We compute the band gap and effective electron mass of 18 crystals of three elements with r2SCAN, using the unnamed plane-wave code, and collect the results in the table.

| crystal | structure | band gap (eV) | electron mass (mₑ) |
|---|---|---|---|
| ScCuTe2 | I-42d | 1.17 | 1.456 |
| NaCu7O4 | C2/m | 1.09 | 1.373 |
| ScCuSe2 | I-42d | 1.26 | 1.093 |
| W3MoS12 | P4 | 1.10 | 0.794 |
| BaW2S6 | C2/m | 0.78 | 0.652 |
| Sr6HfO8 | Fm-3m | 4.14 | 0.498 |
| ZnSiO3 | Ibam | 4.04 | 0.473 |
| LiSbO3 | R-3 | 3.80 | 0.445 |
| LuAlO3 | R3c | 6.07 | 0.416 |
| Si2SnN4 | Pm | 2.60 | 0.403 |
| Si4SnC5 | R3m | 1.42 | 0.393 |
| BaGa2O4 | P6_322 | 3.72 | 0.380 |
| Al2GeSe | I-42d | 1.55 | 0.337 |
| Si4PbC5 | I-4m2 | 1.19 | 0.319 |
| Sc2AlN3 | C2/m | 0.88 | 0.283 |
| MgZn2Se3 | Pmm2 | 2.21 | 0.157 |
| MgHgS2 | P3m1 | 1.16 | 0.149 |
| AlIn3P4 | P-43m | 1.69 | 0.137 |

At 1.456 mₑ, the effective electron mass of ScCuTe2 exceeds that of every other crystal here, and at 0.137 mₑ, the effective electron mass of AlIn3P4 falls below all the rest. Sorting by the band gap leaves the effective electron mass without any clear pattern. Averaged over the 3 crystals that contain copper, the effective electron mass comes to 1.307 mₑ, against 0.389 mₑ for the rest.